Computed band gaps of crystals of space group Fm-3m that contain oxygen

The table lists 16 crystals of space group Fm-3m that contain oxygen with their band gaps, calculated with r2SCAN in VASP 6.6.1. Each crystal structure had been relaxed with PBE beforehand. The mean atomic mass was obtained from the chemical formula rather than from the calculations.

```
crystal,mean atomic mass (u),band gap (eV)
KLaHf2O6,63.10,3.13
Sr2TiSnO6,43.78,3.46
BaSrTi2O6,41.67,2.13
SrTi2PbO6,48.65,2.25
TaFeGe2O6,47.80,0.00
K2TaNbO6,44.80,2.16
BaSrZr2O6,50.34,3.75
BaSrHf2O6,67.79,4.15
TiMoPb2O6,65.42,0.00
Ba2TiMoO6,51.45,0.00
CaLaTi2O6,37.07,0.00
TaRuPb2O6,79.24,0.00
Ca6SnPbO2,59.84,0.15
NaLaSn2O6,49.53,1.96
Sr2HfSnO6,56.84,4.50
TaAuPb2O6,88.83,0.00
```

Knowing the mean atomic mass of a crystal in this table says little about its band gap. Averaged over the 3 crystals that contain hafnium, the band gap is 3.93 eV. For the remaining crystals the mean is 1.22 eV.